The table below holds 8 crystals that contain bismuth. Its columns give the density and volume per atom. The values come from calculations with PBE in VASP. The mean atomic mass follows from the formula, not from the calculations.

| crystal | density (g/cm³) | volume per atom (Å³) | mean atomic mass (u) |
|---|---|---|---|
| BiS7 (P-3m1) | 3.6 | 24.7 | 54 |
| Mg3BiSb (Pm-3m) | 4.4 | 30.4 | 81 |
| Ge2Bi2O (P-3m1) | 6.3 | 30.6 | 116 |
| BiO4 (I-43m) | 6.7 | 13.5 | 55 |
| Bi2Se3 (C2/m) | 7.0 | 31.3 | 131 |
| SnBi2O5 (P4/mmm) | 7.0 | 18.2 | 77 |
| B2Bi3 (F-43m) | 9.0 | 23.9 | 130 |
| Pd2Bi2Te (R-3m) | 9.8 | 25.6 | 152 |

The range of the density runs from 3.6 g/cm³ for BiS7 to 9.8 g/cm³ for Pd2Bi2Te. Crystals with a higher density mostly have a higher mean atomic mass as well. This is a tendency, not a strict rule. Compare BiO4 with Mg3BiSb. The density of BiO4 is higher, 6.7 g/cm³ against 4.4 g/cm³. But the mean atomic mass of BiO4 is lower, 55 u against 81 u. Density is mean atomic mass divided by volume per atom. Mg3BiSb has the heavier atoms. But its volume per atom is 30.4 Å³, compared with 13.5 Å³ for BiO4. That larger volume makes Mg3BiSb the less dense crystal.